### Crystals that contain boron: static permittivity, transverse speed of sound and electronic permittivity

The table below covers 6 crystals that contain boron. The static permittivity, transverse speed of sound and electronic permittivity in it were calculated with PBE, using the unnamed code.

| crystal | static relative permittivity | transverse speed of sound (km/s) | electronic relative permittivity |
|---|---|---|---|
| Al2GaB3P6 (Cm) | 11.0 | 5.005 | 9.95 |
| B6Sb (R-3m) | 9.3 | 5.649 | 8.46 |
| Al3GaB2N6 (Cm) | 13.7 | 5.718 | 4.99 |
| B3P2N (Cmc2_1) | 9.3 | 7.911 | 8.45 |
| B3PN2 (Cmc2_1) | 8.4 | 8.774 | 6.70 |
| BN (wurtzite) | 6.9 | 10.517 | 4.62 |

There's a tendency here in the other direction. Where the transverse speed of sound is higher, the electronic permittivity is usually lower. Not every crystal fits, though. B3P2N has a transverse speed of sound of 7.911 km/s against 5.718 km/s for Al3GaB2N6, but its electronic permittivity, at 8.45, is higher than the 4.99 of Al3GaB2N6.

Compare B6Sb and Al3GaB2N6. Their transverse speed of sound is nearly the same, 5.649 km/s and 5.718 km/s, but their electronic permittivity differs clearly, 8.46 against 4.99. Among these crystals, BN has the highest transverse speed of sound, 10.517 km/s, while Al2GaB3P6 has the lowest, 5.005 km/s.